The values in the following table are surface energy, work function and density of states near the Fermi level for 7 films with (111) faces, all computed with PBE in ABINIT.

```
crystal     crystal structure    film  surface energy (J/m²)  work function (eV)  DOS within 0.2 eV of the Fermi level (states/eV per atom)
Rh(111)                   fcc  11.1 Å                   2.05               5.180                                                        1.6
Ir2P(111)        antifluorite   9.7 Å                   1.83               4.970                                                        0.3
Ag(111)                   fcc  21.5 Å                   0.74               4.393                                                        0.3
Al(111)                   fcc   9.3 Å                   0.86               4.032                                                        0.5
AuBi2(111)           fluorite   8.2 Å                   0.41               4.002                                                        0.4
Sc(111)                   fcc   8.1 Å                   1.19               3.635                                                        2.4
K(111)                    bcc  21.4 Å                   0.13               2.198                                                        0.9
```

Broadly, a higher surface energy comes with a larger work function in this table, although the pattern is not strict. Compare Sc(111) and Ag(111): surface energy 1.19 J/m² and 0.74 J/m², work function 3.635 eV and 4.393 eV. Here the crystal with the higher surface energy has the smaller work function, against the trend. Rh(111) has the largest work function here, at 5.180 eV, and K(111) the smallest, at 2.198 eV.